## Calculated mean nearest-neighbour distance, density and band gap of crystals that contain yttrium

The table lists mean nearest-neighbour distance, density and band gap for 8 crystals that contain yttrium, calculated with vdW-DF-cx in SIESTA. The mean atomic mass is not a calculated result. It follows from the formula.

| crystal | structure | mean atomic mass (u) | mean nearest-neighbour distance (Å) | density (g/cm³) | band gap (eV) |
|---|---|---|---|---|---|
| Y2In | P6_3/mmc | 98 | 3.1666 | 5.901 | 0.000 |
| YCBr | C2/m | 60 | 2.1849 | 4.721 | 0.000 |
| YPb3 | Cu3Au type | 178 | 3.4211 | 10.418 | 0.000 |
| LaYAg2W4O16 | C2 | 60 | 1.9301 | 7.543 | 2.698 |
| YSc5N6 | P4/mmm | 33 | 2.2216 | 4.640 | 0.000 |
| Cs2Y2Hg2SeS5 | Amm2 | 90 | 2.7417 | 5.320 | 1.956 |
| LaYO3 | P3m1 | 55 | 2.3176 | 6.181 | 3.978 |
| YAlO3 | R-3c | 33 | 1.9638 | 5.353 | 5.044 |

As a rule, where the mean nearest-neighbour distance is larger, the mean atomic mass is higher too. Not every pair follows the rule. The mean nearest-neighbour distance of YSc5N6 is larger than that of LaYAg2W4O16, 2.2216 Å against 1.9301 Å, yet its mean atomic mass, 33 u, is lower than that of LaYAg2W4O16, 60 u. Of all entries, LaYAg2W4O16 shows the smallest mean nearest-neighbour distance, 1.9301 Å, and YPb3 the largest mean nearest-neighbour distance, 3.4211 Å.